## Calculated minimum direct gaps of crystals that contain cadmium

The minimum direct gaps of 11 crystals that contain cadmium are given below. These values come from calculations with SCAN in GPAW. Before these calculations, all structures had been relaxed with PBEsol. The mean atomic mass is not a calculated result. It follows directly from the chemical formula.

```
crystal           minimum direct gap (eV)  mean atomic mass (u)
CdPb2Te3 (C2)                       1.172                151.60
CdPbTeSe (R3m)                      1.052                131.55
Cd2TeSe (Pmc2_1)                    0.926                107.85
MgCd2Te3 (I-4m2)                    1.608                105.32
Zn2CdTe3 (C222)                     0.729                104.33
CaCd2Sb2 (P-3m1)                    0.382                101.68
Be2CdTe3 (C222)                     1.955                 85.54
CdS (wurtzite)                      1.573                 72.23
ZnCd3S4 (Pm)                        1.617                 66.36
Zn2CdS3 (I-4m2)                     2.111                 56.56
Be2CdS3 (I-4m2)                     3.160                 37.77
```

The minimum direct gap ranges from 0.382 eV for CaCd2Sb2 to 3.160 eV for Be2CdS3. So Be2CdS3 has the largest value, and CaCd2Sb2 has the smallest. A tendency appears when we sort by the mean atomic mass. As the mean atomic mass becomes higher, the minimum direct gap mostly becomes smaller. CdPb2Te3 and CaCd2Sb2 run against this tendency. Although CdPb2Te3 has the higher mean atomic mass (151.60 u, compared with 101.68 u for CaCd2Sb2), its minimum direct gap of 1.172 eV is larger than the 0.382 eV of CaCd2Sb2. We find the same kind of exception for CdPbTeSe and Zn2CdTe3. Here CdPbTeSe has the higher mean atomic mass, 131.55 u compared with 104.33 u. Its minimum direct gap should then follow the tendency. Instead, the minimum direct gap of CdPbTeSe is larger, at 1.052 eV compared with 0.729 eV for Zn2CdTe3. Consider only the 4 crystals that contain sulfur. Their mean minimum direct gap comes to 2.115 eV. The remaining crystals give a mean of 1.118 eV.